Crystals that contain titanium: calculated maximum atomic spin moments

The maximum atomic spin moments of 12 crystals that contain titanium are listed below. They were computed with Quantum ESPRESSO 7.5, using PBEsol. The structures used here come from an earlier relaxation with PBE. The mean atomic mass is not a result of the calculations. It follows from the formula.

| crystal | structure | mean atomic mass (u) | max. spin moment of an atom (μB) |
|---|---|---|---|
| Hf2TiVSe8 | Pm | 91 | 1.054 |
| Hf2TiVN4 | P2/m | 64 | 0.718 |
| TiZn2 | P6_3/mmc | 60 | 0.001 |
| TiCu | CsCl type | 56 | 0.000 |
| ZrTi6CrC4 | P-6m2 | 40 | 2.499 |
| ZrTiCrN3 | Imm2 | 39 | 2.079 |
| BaTi3O6 | P4/mmm | 38 | 1.022 |
| Ti6CrSiC4 | P-6m2 | 35 | 2.453 |
| Ti2Ni2N3F3 | R3 | 31 | 0.000 |
| Ca2TiCrO6 | P4/mmm | 28 | 1.554 |
| TiVO4 | I-4m2 | 27 | 0.775 |
| Ti3VO8 | P-4m2 | 27 | 0.770 |

If only the 4 crystals that contain chromium are counted, the mean maximum atomic spin moment is 2.146 μB. The other crystals give a mean of 0.542 μB. For these crystals, the mean atomic mass and the maximum atomic spin moment appear unrelated. These results say nothing about whether each crystal can be made. Some have so far only been described on paper.